The density of states near the Fermi level and Fermi velocity of crystals that contain titanium from calculation

Using GPAW, I obtained the density of states near the Fermi level and Fermi velocity of 8 crystals that contain titanium at the PBE level. These calculated values are listed in the table. For the geometries, I used structures relaxed beforehand with a different method, PBEsol. The mean atomic mass is given for reference and comes from the chemical formula, not from any calculation.

\begin{tabular}{lrrr}
\hline
crystal & mean atomic mass (u) & DOS within 0.2 eV of the Fermi level (states/eV per atom) & mean Fermi velocity (×10⁵ m/s) \\
\hline
Ti2AlRu (Heusler) & 56 & 0.928 & 2.33 \\
TiAl (P4/mmm) & 37 & 0.887 & 3.76 \\
TiWN2 (P3m1) & 65 & 0.219 & 2.55 \\
HfTiSi (R3m) & 85 & 0.433 & 2.48 \\
Ti2AlCu (I4/mmm) & 47 & 1.161 & 3.22 \\
TiVCN (R3m) & 31 & 0.415 & 4.32 \\
TiSi2 (I4/mmm) & 35 & 0.764 & 4.37 \\
TiCuO2 (R-3m) & 36 & 0.567 & 2.99 \\
\hline
\end{tabular}

The Fermi velocity ranges from 2.33 ×10⁵ m/s for Ti2AlRu to 4.37 ×10⁵ m/s for TiSi2. On the whole, the Fermi velocity falls as the mean atomic mass rises: where the mean atomic mass is higher, the Fermi velocity is mostly lower. The trend breaks down for TiAl relative to TiCuO2. Its mean atomic mass is higher, at 37 u against 36 u, but its Fermi velocity is higher, at 3.76 ×10⁵ m/s against 2.99 ×10⁵ m/s.